Using UPET at the PET-MAD-S 1.6 level, the Debye temperature, lattice parameter a and shear modulus were obtained for 12 crystals of space group P-43m that contain sulfur. They are listed below.

```
crystal  elastic Debye temperature (K)  a (Å)  shear modulus (GPa)
Cs4SnS4                            152   7.02                 8.94
Cs4SeS4                            144   6.98                 7.61
K4SnS4                             227   6.49                11.13
Y4P2S3                             215   6.43                12.46
Hg4Se3S                            143   6.13                13.11
Hg3PbS4                             87   6.09                 4.22
Li3NbS4                            155   6.08                 3.51
Cd4Se3S                            187   6.07                15.22
Hg4SeS3                            144   6.00                12.37
Cd4SeS3                            194   5.94                14.49
NbCu3S4                            306   5.50                26.85
Zn4SeS3                            331   5.46                32.99
```

The largest lattice parameter a belongs to Cs4SnS4 (7.02 Å) and the smallest to Zn4SeS3 (5.46 Å). There is a general tendency for the shear modulus to decrease as the lattice parameter a increases. K4SnS4 and Li3NbS4 go against this: K4SnS4 has the larger lattice parameter a (6.49 Å against 6.08 Å), yet its shear modulus is higher (11.13 GPa against 3.51 GPa).